Here we compare 14 point defects in crystals that contain nitrogen. We calculate their maximum atomic spin moment and maximum gap near the Fermi level with r2SCAN, using VASP. Before these calculations, we relax the crystal structures with PBEsol.

```
crystal     crystal structure                                                     defect  max. spin moment of an atom (μB)  max. gap near the Fermi level (eV)
LiH2N                     I-4                                  O-doped, cell of 32 atoms                             0.084                               2.623
YInN2                    R-3m                                Y vacancy, cell of 27 atoms                             0.263                               1.991
YAl5N6                   P3m1                                 Pb-doped, cell of 36 atoms                             0.195                               0.888
Si2N2O                 Cmc2_1                               Si vacancy, cell of 29 atoms                             0.644                               3.993
Si5GeN8                    Pm                 Si vacancy (site 5 of 5), cell of 27 atoms                             0.742                               2.895
Si3N4                    P31c                                 Sb-doped, cell of 28 atoms                             0.231                               1.654
InAlN2                    R3m                                  C-doped, cell of 28 atoms                             0.246                               0.801
Sr2BBrN2                 R-3m                                  S-doped, cell of 24 atoms                             0.195                               3.046
ScAl5N6                    Cm                  N vacancy (site 2 of 6), cell of 35 atoms                             0.179                               1.128
Y2ScAlN4                  R3m                                  C-doped, cell of 32 atoms                             0.309                               0.309
SiGe5N8                    Pm                 Ge vacancy (site 3 of 5), cell of 27 atoms                             0.798                               1.569
Sc2Al3GaN6                 Cm  N vacancy (next to 1 Al, 1 Ga and 2 Sc), cell of 35 atoms                             0.132                               1.395
MgSiN2                  I-42d                                                   12.5% Al                             0.083                               4.033
YScIn2N4                   Pm                                                    6.25% C                             0.264                               1.009
```

Knowing the maximum gap near the Fermi level of a crystal in this table tells us little about its maximum atomic spin moment. On average, the maximum gap near the Fermi level is 0.904 eV for the 5 crystals that contain aluminium and 2.535 eV for the others.